Calculated ionisation energy and band gap of films that contain aluminium

We report the ionisation energy and band gap of 8 films that contain aluminium. The values were obtained from revPBE+D3(BJ) calculations in CP2K. The crystal structures had been relaxed beforehand with a different method, PBE.

| crystal | crystal structure | film | ionisation energy (eV) | band gap (eV) |
|---|---|---|---|---|
| AlB3N4(11-20) | P3m1 | 5.4 Å | 5.356 | 2.47 |
| AlGaO3(11-20) | R-3 | 9.9 Å | 6.948 | 2.22 |
| AlH3(11-20) | R-3c | 11.2 Å | 6.676 | 1.75 |
| GaAlN2(100) | Pmn2_1 | 4.8 Å | 5.326 | 1.63 |
| AlGaInP3(010) | Cm | 8.0 Å | 5.516 | 1.53 |
| Al2GaIn2P5(11-20) | R3m | 8.0 Å | 5.567 | 1.51 |
| InAlN2(11-20) | P3m1 | 6.7 Å | 5.369 | 1.20 |
| Al2AsP(11-20) | R3m | 9.9 Å | 5.382 | 0.95 |

We find no clear link between the band gap and the ionisation energy in this set.